### Calculated minimum optical phonon frequency, Debye temperature and elastic constant C12 for crystals of space group P6_3/mmc

Listed below are the minimum optical phonon frequency, Debye temperature and elastic constant C12 of 8 crystals of space group P6_3/mmc. All values were calculated with SevenNet-l3i5 using SevenNet.

| crystal | min. optical phonon at Γ (cm⁻¹) | elastic Debye temperature (K) | C12 (GPa) |
|---|---|---|---|
| Mg2GaInO5 | 45 | 474.4 | 108 |
| Ta2Al3C4 | -143 | 421.3 | 239 |
| NiPtSi | -155 | 295.9 | 240 |
| YGaO3 | 99 | 500.6 | 111 |
| Zn2AlInO5 | 38 | 453.7 | 121 |
| Ta2Al3Ir | 52 | 304.3 | 141 |
| CoPdSi | 70 | 344.0 | 228 |
| Ta3Al3C5 | -141 | 446.4 | 196 |

The highest Debye temperature in the table is found for YGaO3 (500.6 K), the lowest for NiPtSi (295.9 K). The Debye temperature mostly decreases as the elastic constant C12 increases. An exception is Ta2Al3C4: its elastic constant C12 is higher than that of Ta2Al3Ir (239 GPa against 141 GPa), yet its Debye temperature is higher (421.3 K against 304.3 K).

A negative value in the table denotes an imaginary phonon frequency. Such a frequency indicates that the structure is not stable in this form.